The table below lists the Debye temperature and shear modulus of 15 crystals of four elements, calculated with LDA in GPAW 26.7.0.

| crystal | elastic Debye temperature (K) | shear modulus (GPa) |
|---|---|---|
| BaTaNO2 (P4/mmm) | 547.5 | 140.5 |
| TaPbNO2 (P4/mmm) | 459.8 | 118.2 |
| KScTi2O6 (Fm-3m) | 764.4 | 109.5 |
| YAlIn2N4 (P2/m) | 569.8 | 108.9 |
| NbAlPb2O6 (Fm-3m) | 493.0 | 102.0 |
| ZrHfGe2O8 (I-4) | 561.9 | 98.7 |
| Sr2ZrSnO6 (Fm-3m) | 564.4 | 98.2 |
| AlInCu2O4 (C2/m) | 454.0 | 56.5 |
| GaTlAsP (R3m) | 263.1 | 34.3 |
| Y4AsPS3 (P-6m2) | 324.6 | 34.3 |
| Mg2SiPbP4 (I-4) | 321.5 | 27.8 |
| ZnGaInSe4 (I-4) | 238.5 | 24.1 |
| RbMg4As2P (P4/mmm) | 283.9 | 19.3 |
| K2Li2TeS (Imma) | 261.3 | 15.1 |
| Cd3HgTe2Se2 (Pmm2) | 162.2 | 14.9 |

The shear modulus ranges from 14.9 GPa for Cd3HgTe2Se2 to 140.5 GPa for BaTaNO2. If the crystals are compared in pairs, the one with the higher Debye temperature usually also has the higher shear modulus.

Compare Sr2ZrSnO6 with TaPbNO2: Sr2ZrSnO6 has the higher Debye temperature (564.4 K against 459.8 K) but the lower shear modulus (98.2 GPa against 118.2 GPa). Comparing YAlIn2N4 with BaTaNO2 gives another counter-example: the Debye temperature of YAlIn2N4 is 569.8 K and that of BaTaNO2 is 547.5 K, so YAlIn2N4 has the higher Debye temperature, but its shear modulus is lower, at 108.9 GPa against 140.5 GPa. Not all of these crystals are necessarily obtainable in practice. Some exist only on paper, and calculations like these cannot settle the question.